Calculated values, LDA (VWN) in FLEUR: density of states near the Fermi level and Fermi velocity for 14 crystals that contain zinc, one row per crystal. Geometries: relaxed earlier with PBE, then kept fixed for these calculations.

```
crystal	DOS within 0.2 eV of the Fermi level (states/eV per atom)	mean Fermi velocity (×10⁵ m/s)
Mn2ZnCu (P4/mmm)	1.0	2.4
Mn2ZnAg (P4/mmm)	0.9	3.2
GdZn3 (Pmmm)	0.9	3.9
Mn2ZnCd (P4/mmm)	0.9	3.1
Mn2ZnAu (P4/mmm)	0.7	3.8
Mn2ZnPd (P4/mmm)	0.7	4.1
ZnNi (CsCl type)	0.6	4.8
MnZn3 (Cu3Au type)	0.6	4.7
Zn2TeSe (P4/mmm)	0.4	5.1
LuMgZn2 (Heusler)	0.4	8.3
Zn3In (Pmm2)	0.3	11.4
LiZn (Fd-3m)	0.3	9.8
Zn3Cd (Pmm2)	0.3	11.0
Zn2TeSe (P-6m2)	0.2	5.2
```

The Fermi velocity and the density of states near the Fermi level tend to move in opposite directions in this table, although a few rows break the pattern. One exception is Zn3In: its Fermi velocity is higher than that of Zn2TeSe (P-6m2) (11.4 ×10⁵ m/s against 5.2 ×10⁵ m/s), yet its density of states near the Fermi level is higher (0.3 states/eV per atom against 0.2 states/eV per atom). In Mn2ZnCu 2.4 ×10⁵ m/s, Mn2ZnAg 3.2 ×10⁵ m/s, Mn2ZnAu 3.8 ×10⁵ m/s, where only one element changes down a group, the Fermi velocity increases every time. I split the table: the 6 crystals that contain manganese average 3.5 ×10⁵ m/s in Fermi velocity, the remaining ones 7.4 ×10⁵ m/s.